Computed values for crystals that contain oxygen: effective hole mass, minimum direct gap and effective electron mass

For 12 crystals that contain oxygen we compute the effective hole mass, minimum direct gap and effective electron mass with RPBE in SIESTA 5.4.2. The table gives the values. The structures used here were not relaxed with the same method. They had been relaxed with PBEsol first. Unlike the other columns, the mean atomic mass needs no calculation. The formula gives it.

\begin{tabular}{lrrrr}
\hline
crystal & hole mass (mₑ) & minimum direct gap (eV) & electron mass (mₑ) & mean atomic mass (u) \\
\hline
Sc2ZnSnO6 (P-6m2) & 4.48 & 0.736 & 0.5 & 37.00 \\
ZnSnO3 (R-3) & 2.68 & 1.808 & 0.2 & 46.42 \\
TiSnPb2O6 (P4mm) & 0.69 & 2.106 & 0.8 & 67.70 \\
Ba2LiScO4 (P4/mmm) & 0.97 & 2.136 & 0.5 & 48.82 \\
Ta2Zn2O7 (Fd-3m) & 1.32 & 2.380 & 0.3 & 54.97 \\
HfSnPb2O6 (P4mm) & 0.97 & 2.666 & 0.4 & 80.76 \\
LaLuO3 (P-3m1) & 3.84 & 3.226 & 1.6 & 72.38 \\
KBrO4 (I4\_1/a) & 6.44 & 3.232 & 0.9 & 30.50 \\
LuScO3 (P-3m1) & 0.87 & 3.996 & 1.2 & 53.58 \\
LaYTa2O8 (C2) & 2.10 & 4.186 & 1.4 & 59.81 \\
LuYTa2O8 (C2) & 1.89 & 4.204 & 1.5 & 62.81 \\
LuYO3 (P-3m1) & 1.15 & 4.442 & 0.8 & 62.37 \\
\hline
\end{tabular}

In this set, LuYO3 has the largest minimum direct gap: 4.442 eV. Sc2ZnSnO6 lies at the other end, with 0.736 eV. The minimum direct gap and the effective electron mass tend to rise together in this table. A crystal with a larger minimum direct gap will most often have a larger effective electron mass. A few may break the pattern. The trend does not hold for every pair. Compare LuYO3 with LaLuO3. The minimum direct gap of LuYO3 is 4.442 eV, that of LaLuO3 is 3.226 eV. But the effective electron mass of LuYO3 is smaller, at 0.8 mₑ against 1.6 mₑ. The mean minimum direct gap is 4.277 eV for the 3 crystals that contain yttrium. It is 2.476 eV for the others in the table. Some of these crystals exist only on paper. Calculations like these do not settle whether they can be made.